Table of bulk modulus and electron mean free path at 300 K: crystals with the cubic Laves structure

Here you will find 10 crystals with the cubic Laves structure together with their bulk modulus and electron mean free path at 300 K. Every value comes from a PBEsol calculation run in the unnamed plane-wave code.

```
crystal	bulk modulus (GPa)	electron mean free path at 300 K (nm)
TaV2	211.79	2
HfZn2	124.69	2
LaMg2	37.67	3
LaAl2	71.58	4
V2Mo	229.49	7
LuAl2	88.64	7
SrAl2	51.61	8
ScAl2	92.52	8
NbZn2	160.36	9
Cu2Ag	141.96	24
```

The bulk modulus spans from 37.67 GPa for LaMg2 up to 229.49 GPa for V2Mo. In this table, electron mean free path at 300 K and bulk modulus do not appear to be related in any clear way. The 4 crystals that contain aluminium have a mean bulk modulus of 76.09 GPa. The others average 150.99 GPa.